Below are the minimum direct gap, volume per atom and formation energy of 8 crystals of four elements, each calculated with PBE+D3(BJ) using GPAW.

| crystal | minimum direct gap (eV) | volume per atom (Å³) | formation energy (eV/atom) |
|---|---|---|---|
| GaInCu2S4 (I-4) | 0.4 | 19.88 | -0.602 |
| InAgI2Br2 (P2/m) | 0.9 | 32.14 | -0.764 |
| ZnCd2SnO4 (Amm2) | 1.5 | 13.82 | -1.053 |
| ZrHf2TiS8 (P2/m) | 0.3 | 20.77 | -1.614 |
| Zr2PtSnS8 (C2/m) | 0.9 | 21.03 | -1.011 |
| WMo3Se4S4 (R3m) | 1.4 | 18.33 | -0.828 |
| WMoSe3S (Pmn2_1) | 1.0 | 19.16 | -0.704 |
| ZrV2H2O6 (P-3m1) | 2.8 | 14.64 | -1.954 |

Of all entries, InAgI2Br2 shows the largest volume per atom, 32.14 Å³. At the other end is ZnCd2SnO4, with 13.82 Å³. Crystals with a larger volume per atom mostly have a smaller minimum direct gap, though not in every case. I note an exception in InAgI2Br2 and ZrHf2TiS8. The volume per atom is 32.14 Å³ for InAgI2Br2 and 20.77 Å³ for ZrHf2TiS8, and the minimum direct gap is 0.9 eV and 0.3 eV, so the minimum direct gap of InAgI2Br2 is larger.